Crystals of space group Pmn2_1 that contain oxygen, computed density, lattice parameter c and mean nearest-neighbour distance

For 10 crystals of space group Pmn2_1 that contain oxygen, the density, lattice parameter c and mean nearest-neighbour distance were calculated in VASP with rev-vdW-DF2. The results are tabulated here.

```
crystal  density (g/cm³)   c (Å)  mean nearest-neighbour distance (Å)
GeO                 4.58  4.6822                                1.942
MoSO6               3.39  4.1695                                1.638
MoSeO6              3.90  3.9987                                1.729
SnO                 5.88  3.8597                                2.149
WMoO6               6.12  3.8419                                1.788
CrTeO6              5.02  3.8208                                1.788
MoTeO6              5.44  3.8090                                1.844
SnPbO2              7.83  3.6441                                2.200
PbO                 9.72  3.5709                                2.250
CdSnO2              6.92  3.3684                                2.268
```

A higher density mostly goes with a smaller lattice parameter c in this table. One case against the trend: for SnO the density is 5.88 g/cm³ and the lattice parameter c is 3.8597 Å, for CrTeO6 the density is 5.02 g/cm³ and the lattice parameter c is 3.8208 Å. The higher density here comes with the larger lattice parameter c.

The same holds for WMoO6 against MoTeO6: density 6.12 g/cm³ against 5.44 g/cm³, hence higher for WMoO6, while the lattice parameter c of WMoO6 (3.8419 Å) is larger than the 3.8090 Å of MoTeO6. GeO has the largest lattice parameter c in the table (4.6822 Å), and CdSnO2 has the smallest lattice parameter c (3.3684 Å). The mean lattice parameter c is 3.6241 Å among the 3 crystals that contain tin and 3.9847 Å among the others. Along MoSO6 4.1695 Å, MoSeO6 3.9987 Å, MoTeO6 3.8090 Å, one element moves down its group and the lattice parameter c drops each time.